Table of defect formation energy and maximum shift of a host atom for point defects in crystals that contain phosphorus

The table lists the defect formation energy and maximum shift of a host atom of 8 point defects in crystals that contain phosphorus, calculated with MACE-MPA-0 in MACE 0.3.16.

| crystal | crystal structure | defect | defect formation energy (eV) | max. shift of a host atom (Å) |
|---|---|---|---|---|
| AlGaIn2P4 | P-42m | O interstitial, cell of 33 atoms | -2.2 | 0.475 |
| Al5As2P3 | R3m | P-on-As antisite (site 2 of 2), cell of 30 atoms | -0.4 | 0.076 |
| Al2Ga2Sb2AsP | Pm | Sb vacancy (site 2 of 2), cell of 31 atoms | 1.8 | 0.864 |
| Ga4Sb2AsP | Cm | As vacancy, cell of 31 atoms | 1.8 | 1.959 |
| GaIn5As2P4 | Cm | As vacancy (next to 4 In), cell of 23 atoms | 2.0 | 0.584 |
| GaIn2B3P3N3 | P31m | P interstitial, cell of 37 atoms | 2.0 | 1.166 |
| BP | wurtzite | B-on-P antisite, cell of 36 atoms | 3.1 | 0.108 |
| Al2AsP | P-4m2 | As vacancy, cell of 31 atoms | 3.3 | 0.368 |

Sorting the crystals by maximum shift of a host atom does not produce any clear ordering in defect formation energy. The maximum shift of a host atom ranges from 0.076 Å for the P-on-As antisite in Al5As2P3 to 1.959 Å for the As vacancy in Ga4Sb2AsP. For the 5 crystals that contain gallium, the mean maximum shift of a host atom is 1.010 Å. For the remaining crystals it is 0.184 Å.

Defect energies are for the neutral charge state and for exchange of atoms with the elements in their pure form.